## Calculated bulk modulus, band gap and mean nearest-neighbour distance of crystals that contain calcium

This table covers 10 crystals that contain calcium. For each of them it gives the bulk modulus, band gap and mean nearest-neighbour distance. The values come from PBE calculations run in VASP.

```
crystal             bulk modulus (GPa)  band gap (eV)  mean nearest-neighbour distance (Å)
CaMgRh4O8 (F-43m)                161.4           1.06                               2.0660
Ca4Al6SO12 (I-43m)                88.9           3.73                               1.9037
CaGe2 (I4/mmm)                    50.2           0.00                               2.8656
CaAl2 (P6/mmm)                    45.9           0.00                               2.8584
Ca2As (I4/mmm)                    38.8           0.00                               3.0141
CaMgAsCl (Pmm2)                   38.3           0.00                               2.6627
CaLi2Ag3 (P-3m1)                  37.6           0.00                               2.7662
CaMg2Bi2 (P-3m1)                  35.3           0.40                               3.0299
Cs2CaZnBr6 (Fm-3m)                23.3           2.49                               2.9421
Sr3Ca5 (I4/mmm)                   14.7           0.00                               4.0356
```

- The table shows a tendency. A larger mean nearest-neighbour distance usually comes with a lower bulk modulus.
- CaGe2 and CaMgAsCl go against this tendency. CaGe2 has the larger mean nearest-neighbour distance, 2.8656 Å against 2.6627 Å. Yet its bulk modulus is higher, 50.2 GPa against 38.3 GPa.
- No crystal in the table exceeds the bulk modulus of CaMgRh4O8, which is 161.4 GPa. None falls below that of Sr3Ca5, which is 14.7 GPa.